## Surface energy and work function of films that contain carbon

The table lists 11 films that contain carbon together with their surface energy and work function, as calculated with PBE in VASP.

| crystal | crystal structure | film | surface energy (J/m²) | work function (eV) |
|---|---|---|---|---|
| SiGe2C3(010) | Cm | 8.0 Å | 1.17 | 4.58 |
| NbC(110) | zinc blende | 13.7 Å | 1.93 | 3.92 |
| Ti4InSbC2(11-20) | P-6m2 | 4.8 Å | 1.85 | 3.96 |
| Hf2TaNbC4(010) | C2/m | 6.4 Å | 3.34 | 3.70 |
| TiC(110) | rock salt | 7.7 Å | 3.59 | 4.07 |
| ZrHf4C2N3(010) | Imm2 | 9.2 Å | 1.51 | 2.60 |
| ZrNb3C4(11-20) | R-3m | 8.0 Å | 3.03 | 3.57 |
| Re2C(10-10) | P6_3/mmc | 9.9 Å | 3.56 | 5.02 |
| Si2Ge3C3(11-20) | P3m1 | 4.9 Å | 0.92 | 4.51 |
| WMoC(010) | P2_12_12 | 10.5 Å | 3.28 | 3.76 |
| Ta2SeC(11-20) | P-6m2 | 9.5 Å | 1.54 | 3.96 |

None of the other crystals reaches the surface energy of TiC(110), which is 3.59 J/m², and none goes below that of Si2Ge3C3(11-20), which is 0.92 J/m². Put side by side, the work function and surface energy values show no clear pattern.